### Computed Poisson's ratio, elastic constant C12 and elastic constant C44 for elemental crystals

Below are 12 elemental crystals. The Poisson's ratio, elastic constant C12 and elastic constant C44 in the table come from PET-MAD-S 1.6 calculations run in UPET.

<table>
<tr><th>crystal</th><th>structure</th><th>Poisson's ratio</th><th>C12 (GPa)</th><th>C44 (GPa)</th></tr>
<tr><td>Si</td><td>P6_3/mmc</td><td>0.24</td><td>53.7</td><td>46.0</td></tr>
<tr><td>Sn</td><td>Pm-3m</td><td>0.27</td><td>14.2</td><td>16.1</td></tr>
<tr><td>Mg</td><td>hcp</td><td>0.27</td><td>30.7</td><td>20.6</td></tr>
<tr><td>Ge</td><td>Pm-3m</td><td>0.28</td><td>25.2</td><td>24.4</td></tr>
<tr><td>Sb</td><td>Pm-3m</td><td>0.29</td><td>15.0</td><td>14.4</td></tr>
<tr><td>Ca</td><td>bcc</td><td>0.31</td><td>17.9</td><td>19.0</td></tr>
<tr><td>Mg</td><td>fcc</td><td>0.32</td><td>33.7</td><td>28.2</td></tr>
<tr><td>Na</td><td>bcc</td><td>0.33</td><td>7.8</td><td>6.0</td></tr>
<tr><td>As</td><td>Pm-3m</td><td>0.33</td><td>29.6</td><td>14.4</td></tr>
<tr><td>Pd</td><td>P6_3/mmc</td><td>0.39</td><td>160.6</td><td>33.9</td></tr>
<tr><td>Zr</td><td>fcc</td><td>0.39</td><td>71.0</td><td>44.8</td></tr>
<tr><td>Bi</td><td>bcc</td><td>0.41</td><td>53.5</td><td>20.3</td></tr>
</table>

There is a tendency for the elastic constant C12 to be higher where the elastic constant C44 is higher. Si has a higher elastic constant C44 than Pd (46.0 GPa vs. 33.9 GPa), yet the elastic constant C12 of Si is lower: 53.7 GPa vs. 160.6 GPa. The comparison of Ge with Bi likewise goes against the trend. The elastic constant C44 of Ge is higher (24.4 GPa vs. 20.3 GPa), yet the elastic constant C12 of Ge is lower (25.2 GPa vs. 53.5 GPa).